Minimum direct gap and effective electron mass of crystals that contain nitrogen

This entry collects minimum direct gap and effective electron mass of 13 crystals that contain nitrogen. We calculated everything with PBEsol, using GPAW. The crystal structures were relaxed beforehand with PBE. The column for mean atomic mass is just taken from the formula, no calculation involved.

| crystal | structure | minimum direct gap (eV) | electron mass (mₑ) | mean atomic mass (u) |
|---|---|---|---|---|
| Ge2SnN4 | R3m | 0.714 | 0.12 | 45.7 |
| YGaN2 | P3m1 | 1.007 | 0.13 | 46.7 |
| ScGaInN3 | P3m1 | 0.891 | 0.14 | 45.3 |
| YGa2N3 | P3m1 | 1.460 | 0.18 | 45.1 |
| Y2GaN3 | P3m1 | 0.915 | 0.20 | 48.3 |
| ZnSiN2 | R3m | 0.608 | 0.20 | 30.4 |
| ScGaN2 | P3m1 | 2.167 | 0.21 | 35.7 |
| Y3Al3In2N8 | Cm | 1.427 | 0.24 | 43.1 |
| Y3Sc2GaN6 | P3m1 | 0.981 | 0.27 | 42.5 |
| Si3Ge3N8 | P-6 | 2.991 | 0.36 | 29.6 |
| Si5GeN8 | Pm | 4.029 | 0.47 | 23.2 |
| Be2GaN2Cl | P-6m2 | 1.088 | 0.65 | 25.2 |
| ScInN2 | R-3m | 2.284 | 0.70 | 46.9 |

The minimum direct gap runs from 0.608 eV for ZnSiN2 up to 4.029 eV for Si5GeN8. In most cases the crystal with the larger effective electron mass also has the larger minimum direct gap.

Not every pair follows it. For Y3Sc2GaN6 the effective electron mass is 0.27 mₑ and for YGa2N3 it is 0.18 mₑ, but the minimum direct gap of Y3Sc2GaN6 (0.981 eV) is smaller than that of YGa2N3 (1.460 eV). Splitting the table: the 3 crystals that contain germanium average 2.578 eV in minimum direct gap, the rest 1.283 eV.